# Computed lattice parameter a and band gap for a set of crystals of space group P4/nmm that contain fluorine

Listed: lattice parameter a and band gap of 15 crystals of space group P4/nmm that contain fluorine. All values were calculated with r2SCAN in GPAW 26.7.0.

```
crystal	a (Å)	band gap (eV)
BaBrF	4.531	5.4
BaScGeF	4.667	0.9
SrHF	4.121	3.3
PbClF	4.100	3.9
BaGaGeF	4.262	0.0
BaHgAsF	4.489	0.0
BaAlGeF	4.238	0.0
BaCdAsF	4.425	1.3
BaMgAsF	4.401	1.9
SrClF	4.122	6.5
HgHF	3.838	0.0
YOF	3.819	5.6
PbIF	4.203	2.5
SrBrF	4.218	5.9
BaClF	4.410	6.0
```

The 3 crystals that contain chlorine have a mean band gap of 5.5 eV, the others one of 2.2 eV. No clear relation between the band gap and the lattice parameter a is seen in this table.